For 19 crystals of three elements, the degree of spin polarisation near the Fermi level, density of states near the Fermi level and net spin moment per atom were calculated with PBE using FLEUR, and the results are given below. The crystal structures were relaxed beforehand with a different method, PBEsol.

```
crystal       structure  degree of spin polarisation (%)  DOS within 0.2 eV of the Fermi level (states/eV per atom)  net moment per atom (μB)
HfVS4             P-4m2                               86                                                        0.5                      0.17
Mn5Ni2Pt3        P4/mmm                               31                                                        0.6                      2.14
Fe3Co2Pd         P4/mmm                               56                                                        0.7                      2.00
MnNi2Si         Heusler                               31                                                        0.7                      0.94
FeCoNi             Pmm2                               55                                                        0.8                      1.61
Fe2CoPt            Cmcm                               53                                                        0.8                      1.86
Co3Pt2Re3          Amm2                               10                                                        0.8                      0.56
FeNiPt             P3m1                               58                                                        0.9                      1.25
CoPtW6           P4/mmm                                3                                                        0.9                      0.04
Mn3Fe4Co           C2/m                               50                                                        1.0                      1.69
Zr2VC          P6_3/mmc                               42                                                        1.0                      0.28
MnNi2Pt            Pmm2                               15                                                        1.0                      1.26
Mn3Co3Sn2          P4mm                               29                                                        1.1                      1.34
NiReBi     half-Heusler                               49                                                        1.1                      0.95
MnCoNi6            Pmm2                               56                                                        1.2                      1.06
Co2NiRu3           Cmmm                                2                                                        1.2                      0.34
NiReGe     half-Heusler                               30                                                        1.4                      0.56
Ni2AuPd           I-4m2                               76                                                        1.5                      0.35
DyNbS4            I-4m2                               97                                                        2.2                      0.84
```

Across the table, knowing the degree of spin polarisation near the Fermi level of a crystal says little about its net spin moment per atom. The degree of spin polarisation near the Fermi level ranges from 2 % for Co2NiRu3 to 97 % for DyNbS4.